## Lattice thermal conductivity at 300 K and transverse speed of sound of crystals that contain calcium

Calculations with PBEsol in Quantum ESPRESSO 7.5 provide the lattice thermal conductivity at 300 K and transverse speed of sound of 7 crystals that contain calcium, which are given in the table below.

<table>
<tr><th>crystal</th><th>lattice thermal conductivity at 300 K (W/(m K))</th><th>transverse speed of sound (km/s)</th></tr>
<tr><td>CaSe (rock salt)</td><td>15.03</td><td>2.99</td></tr>
<tr><td>CaMg3O4 (Pm-3m)</td><td>13.89</td><td>5.53</td></tr>
<tr><td>Ca2PBr (R-3m)</td><td>2.22</td><td>2.79</td></tr>
<tr><td>CaCd2P2 (P-3m1)</td><td>3.44</td><td>2.75</td></tr>
<tr><td>CaLi2SiO4 (I-42m)</td><td>7.11</td><td>4.33</td></tr>
<tr><td>CaCd2As2 (P-3m1)</td><td>2.37</td><td>2.32</td></tr>
<tr><td>Ca3SbN (Pm-3m)</td><td>6.38</td><td>3.73</td></tr>
</table>

As the lattice thermal conductivity at 300 K increases, the transverse speed of sound mostly increases too. Not every pair follows this pattern. For CaSe the lattice thermal conductivity at 300 K is 15.03 W/(m K) and for CaLi2SiO4 it is 7.11 W/(m K), so CaSe has the higher lattice thermal conductivity at 300 K, yet the transverse speed of sound of CaSe, 2.99 km/s, is lower than the 4.33 km/s of CaLi2SiO4. The transverse speed of sound ranges from 2.32 km/s for CaCd2As2 to 5.53 km/s for CaMg3O4.